This report covers 13 crystals that contain oxygen. Their maximum atomic spin moments were obtained from PBE+D3(BJ) calculations carried out in VASP 6.6.1 and are given in the following table. Unlike the other columns, the mean atomic mass was not calculated but derived from the formula.

| crystal | structure | mean atomic mass (u) | max. spin moment of an atom (μB) |
|---|---|---|---|
| GaCuO2 | P3m1 | 41 | 0.288 |
| Zn3Cu5O8 | P4mm | 40 | 0.129 |
| Co5SbO12 | C2/m | 34 | 0.707 |
| Mn5SbO12 | C2/m | 33 | 2.873 |
| Sr2ZnFe2Sb2O8 | I4/mmm | 48 | 2.522 |
| Cd3Cu5O8 | Imm2 | 49 | 0.285 |
| Sr3Fe2Cl2O5 | I4/mmm | 44 | 3.255 |
| CrCo3O8 | R-3m | 30 | 1.386 |
| LiV2O5 | Pmmn | 24 | 0.526 |
| Sr2CaFe2Sb2O8 | I4/mmm | 47 | 2.367 |
| CuSn3O4 | P4mm | 60 | 0.449 |
| Sr2FeBr2O2 | I4/mmm | 60 | 3.171 |
| CuH2SO5 | P-1 | 20 | 0.643 |

The values of mean atomic mass and maximum atomic spin moment do not appear to be related in any systematic way here. The values of maximum atomic spin moment are bounded by those of Sr3Fe2Cl2O5 and Zn3Cu5O8, at 3.255 μB and 0.129 μB respectively. A distinction can be drawn between the 4 crystals that contain iron, with a mean maximum atomic spin moment of 2.829 μB, and the rest, with 0.810 μB.